For 8 crystals that contain gadolinium, we calculated the net spin moment per atom and band gap with HISS, using the unnamed plane-wave code. The results are collected in the following table. Before these calculations, all structures were relaxed with PBEsol. The mean atomic mass is taken from the formula of each crystal rather than from the calculations.

```
crystal	structure	net moment per atom (μB)	mean atomic mass (u)	band gap (eV)
Gd2O3	P-3m1	2.800	72.5	6.29
Gd2CuO4	I4/mmm	2.012	63.1	0.00
GdNbO4	I4_1/a	1.167	52.4	6.28
GdYCuO4	Cmcm	1.012	53.4	0.00
GdY3Al4O12	Pm	0.350	36.2	8.24
GdLu4Y3O12	Pm	0.350	65.8	7.04
GdY3Ga4O12	Pm	0.350	44.7	6.84
GdY3Sc4O12	Pm	0.350	39.8	7.26
```

A similar band gap does not guarantee a similar net spin moment per atom. Gd2O3 and GdNbO4 have 6.29 eV and 6.28 eV, but 2.800 μB and 1.167 μB. On the whole, a larger band gap tends to come with a smaller net spin moment per atom. Gd2O3 and GdYCuO4 go against this tendency. With a band gap of 6.29 eV, Gd2O3 is above GdYCuO4 (0.00 eV), while the net spin moment per atom of Gd2O3, 2.800 μB, is larger than that of GdYCuO4, 1.012 μB.